### Calculated lattice parameter c and volume per atom of crystals of space group I4/mcm that contain tellurium

The table below lists the calculated lattice parameter c and volume per atom of 9 crystals of space group I4/mcm that contain tellurium, obtained with r2SCAN in GPAW.

```json
[
  {"crystal": "AlTlTe2", "c (Å)": 6.844, "volume per atom (Å³)": 31.87},
  {"crystal": "LiInTe2", "c (Å)": 7.153, "volume per atom (Å³)": 29.91},
  {"crystal": "GaInTe2", "c (Å)": 6.765, "volume per atom (Å³)": 30.65},
  {"crystal": "KInTe2", "c (Å)": 7.371, "volume per atom (Å³)": 34.93},
  {"crystal": "AlGaTe2", "c (Å)": 6.712, "volume per atom (Å³)": 28.68},
  {"crystal": "GaTlTe2", "c (Å)": 6.864, "volume per atom (Å³)": 31.52},
  {"crystal": "InTlTe2", "c (Å)": 7.259, "volume per atom (Å³)": 33.79},
  {"crystal": "NaInTe2", "c (Å)": 7.233, "volume per atom (Å³)": 31.63},
  {"crystal": "GaCuTe2", "c (Å)": 6.582, "volume per atom (Å³)": 24.69}
]
```

The largest volume per atom in the table belongs to KInTe2 (34.93 Å³), and the smallest to GaCuTe2 (24.69 Å³). Looking down the table, the crystals with a larger lattice parameter c mostly show a larger volume per atom as well. LiInTe2 does not fit this tendency: its lattice parameter c is larger than that of AlTlTe2 (7.153 Å against 6.844 Å), yet its volume per atom is smaller (29.91 Å³ against 31.87 Å³). Splitting the table helps here: the 4 crystals that contain gallium average 28.88 Å³ in volume per atom, the remaining ones 32.43 Å³.